# Table of defect formation energy and maximum gap near the Fermi level for point defects in crystals that contain germanium

Below are 18 point defects in crystals that contain germanium with their defect formation energy and maximum gap near the Fermi level. The values come from rev-vdW-DF2 calculations run in VASP.

| crystal | crystal structure | defect | defect formation energy (eV) | max. gap near the Fermi level (eV) |
|---|---|---|---|---|
| GeSnO2 | P4/nmm | O vacancy (next to 4 Sn), cell of 31 atoms | 4.1 | 0.23 |
| GeSnSeS | Pm | S vacancy (next to 3 Sn), cell of 31 atoms | 2.2 | 0.29 |
| Sc2Ge2Te5 | P-3m1 | Ge-on-Sc antisite, cell of 36 atoms | 2.8 | 0.67 |
| GeSb2S4 | R3m | H interstitial, cell of 29 atoms | 0.5 | 0.23 |
| Ge2Sb2Te5 | P-3m1 | Ge-on-Sb antisite, cell of 36 atoms | 0.0 | 0.30 |
| GeBiSbTe4 | R3m | Bi vacancy, cell of 27 atoms | 1.9 | 0.57 |
| GeBiSbS4 | R3m | Bi-on-Ge antisite, cell of 28 atoms | 0.0 | 0.20 |
| GeBi3SbTe7 | P3m1 | Te-on-Bi antisite (site 1 of 3), cell of 36 atoms | 1.2 | 0.28 |
| GeSb2Se4 | – | Ge-on-Sb antisite (site 2 of 2), sheet, cell of 28 atoms | 0.0 | 0.35 |
| Ge2TeS | R3m | Te-on-Ge antisite (6-fold site), cell of 28 atoms | 1.5 | 0.27 |
| Ge2Bi2Te5 | P-3m1 | Ge interstitial, cell of 37 atoms | 1.8 | 0.49 |
| GeSb2Te2Se2 | R3m | Sb vacancy (site 2 of 2), cell of 27 atoms | 1.3 | 0.47 |
| GeSe | R3m | Ge vacancy, cell of 31 atoms | 1.0 | 0.42 |
| Ge2As2Te5 | P-3m1 | Ge vacancy, cell of 35 atoms | 0.4 | 0.51 |
| Ge4TeSe2S | Pm | Te-on-Se antisite (site 2 of 2), cell of 32 atoms | 0.4 | 0.60 |
| Ge2SnTe2Se | P3m1 | Ge vacancy (next to 6 Te), cell of 23 atoms | 0.6 | 0.52 |
| GeBi4Te7 | P-3m1 | Ge-on-Bi antisite (site 2 of 2), cell of 36 atoms | 0.8 | 0.34 |
| GeSb2Te3Se | R3m | Li interstitial, cell of 29 atoms | -0.7 | 0.32 |

- At one end of the defect formation energy column stands the O vacancy in GeSnO2 with 4.1 eV. At the other end stands the Li interstitial in GeSb2Te3Se with -0.7 eV.
- Between the maximum gap near the Fermi level and the defect formation energy, this table shows no clear connection.
- The 3 crystals that contain tin have a mean defect formation energy of 2.3 eV. For the others, the mean is 0.9 eV.

The defects are neutral. Their energies are for atoms exchanged with the pure elements.